### Table of band gap and ionisation energy for films with (111) faces

For each of 13 films with (111) faces, the table gives the band gap and ionisation energy as calculated with HSE06@PBE in GPAW. I took the structures from an earlier relaxation with PBEsol.

| crystal | crystal structure | film | band gap (eV) | ionisation energy (eV) |
|---|---|---|---|---|
| Mg2Si(111) | antifluorite | 14.6 Å | 0.89 | 3.520 |
| Si(111) | diamond | 12.5 Å, H-capped | 1.60 | 5.100 |
| K2Na4S3(111) | – | 11 Å, K at the surface | 2.23 | 3.074 |
| Cs2TeI6(111) | Fm-3m | 6.7 Å | 2.29 | 6.160 |
| Cs2SnBr6(111) | Fm-3m | 12.5 Å | 2.63 | 7.094 |
| Na2O(111) | – | 13 Å, Na at the surface | 3.04 | 4.352 |
| Li2Te(111) | antifluorite | 7.4 Å | 3.73 | 5.068 |
| Li2O(111) | antifluorite | 7.9 Å | 4.30 | 5.209 |
| Cs2SnCl6(111) | Fm-3m | 6.0 Å | 4.35 | 7.862 |
| Li2S(111) | antifluorite | 9.9 Å | 4.39 | 5.328 |
| Cs2HfCl6(111) | Fm-3m | 17.9 Å | 5.82 | 7.787 |
| SrCl2(111) | fluorite | 4.0 Å | 6.37 | 8.217 |
| SrF2(111) | fluorite | 6.6 Å | 8.38 | 9.498 |

At the top of the ionisation energy range is SrF2(111) with 9.498 eV, and at the bottom is K2Na4S3(111) with 3.074 eV. The ionisation energy and the band gap tend to move together in this set: crystals with a higher ionisation energy usually have a larger band gap.

Cs2TeI6(111) does not follow this: its ionisation energy is higher than that of Li2Te(111) (6.160 eV against 5.068 eV), yet its band gap is smaller (2.29 eV against 3.73 eV). Averaged over the 3 crystals that contain chlorine, the ionisation energy is 7.955 eV. For the rest it is 5.440 eV.